# Crystals that contain silicon: volume per atom and density

The table below lists the volume per atom and density of 19 crystals that contain silicon, calculated with PET-MAD-S 1.6 in UPET 0.3.1. The mean atomic mass listed in the table is not a calculated result. It follows directly from the chemical formula. Whether each of these crystals can be made is not settled by such calculations, and several exist only on paper.

| crystal | mean atomic mass (u) | volume per atom (Å³) | density (g/cm³) |
|---|---|---|---|
| Hf2SiSn (P2_1/m) | 125.9 | 19.716 | 10.6 |
| SiPb2C (R3m) | 113.6 | 24.456 | 7.7 |
| Pd2Pt2Si3Ge (Pm) | 95.0 | 15.280 | 10.3 |
| NbW3Si6Ge2 (Cm) | 79.8 | 14.032 | 9.4 |
| Be2SiSnSb3As (P1) | 75.6 | 24.714 | 5.1 |
| MoSiGe (P3_212) | 65.6 | 14.111 | 7.7 |
| Sr2Ca2SiGe (Pmn2_1) | 59.4 | 30.337 | 3.2 |
| Si4Ge2SnC3 (P3m1) | 41.2 | 15.290 | 4.5 |
| Si5GePbC5 (Cm) | 40.0 | 13.051 | 5.1 |
| Si4Ge (R3m) | 37.0 | 20.632 | 3.0 |
| Si7Ge (Amm2) | 33.7 | 20.446 | 2.7 |
| ZnSiN2 (Pna2_1) | 30.4 | 10.279 | 4.9 |
| Si2GeC3 (P6_3mc) | 27.5 | 10.876 | 4.2 |
| TiSiO4 (F-43m) | 23.3 | 20.405 | 1.9 |
| SiC (Ama2) | 20.0 | 11.154 | 3.0 |
| SiC (P-6m2) | 20.0 | 10.802 | 3.1 |
| SiCO4 (P2_1) | 17.3 | 10.548 | 2.7 |
| Li2SiF6 (P321) | 17.3 | 9.626 | 3.0 |
| SiC3 (P-4m2) | 16.0 | 7.956 | 3.3 |

The largest volume per atom in the table belongs to Sr2Ca2SiGe, at 30.337 Å³. The smallest belongs to SiC3, at 7.956 Å³. A larger volume per atom generally goes together with a higher mean atomic mass in this table. Sr2Ca2SiGe and Hf2SiSn run against this tendency. Sr2Ca2SiGe has the larger volume per atom of the two (30.337 Å³ against 19.716 Å³), yet its mean atomic mass is lower (59.4 u against 125.9 u). Likewise, Si4Ge does not follow the tendency when set beside NbW3Si6Ge2. Its volume per atom is larger (20.632 Å³ against 14.032 Å³ for NbW3Si6Ge2), and yet its mean atomic mass (37.0 u) is lower than that of NbW3Si6Ge2 (79.8 u). Although the volume per atom is almost identical for Pd2Pt2Si3Ge and Si4Ge2SnC3, at 15.280 Å³ and 15.290 Å³, their mean atomic mass differs markedly: 95.0 u against 41.2 u.